# Calculated density and maximum atomic spin moment of crystals of four elements

Calculations with PBEsol in VASP 6.6.1 gave the density and maximum atomic spin moment of the 15 crystals of four elements in this table.

| crystal | density (g/cm³) | max. spin moment of an atom (μB) |
|---|---|---|
| ErNi2B2C (I4/mmm) | 8.42 | 2.54 |
| AlNiRhRu (F-43m) | 9.53 | 0.24 |
| TaCrRu2N4 (P3m1) | 10.42 | 1.66 |
| Zr2HfVN4 (C2/m) | 8.86 | 1.02 |
| FeCoNiCu (Pmn2_1) | 9.10 | 2.50 |
| TiTaV2O8 (Pm) | 6.04 | 1.42 |
| Ba3Ta2NiO9 (P-3m1) | 8.14 | 1.58 |
| Mn2CoNi4Pt (Pmm2) | 10.96 | 3.09 |
| Li4In2CoCu (R3m) | 5.38 | 0.24 |
| LiGaNiCl6 (P-31c) | 3.46 | 1.43 |
| Co2Ni2GeSn (P3m1) | 9.62 | 0.13 |
| BaNbFe2O6 (R3) | 6.03 | 3.51 |
| Mn3Ni2PtSb3 (P3m1) | 8.94 | 3.70 |
| Ca2LuRuO6 (C2/m) | 6.02 | 1.93 |
| VMnPb3O8 (R3m) | 7.75 | 1.56 |

Mn2CoNi4Pt has the highest density in the table, 10.96 g/cm³. LiGaNiCl6 has the lowest density, 3.46 g/cm³. Across this table, maximum atomic spin moment and density vary without a clear connection.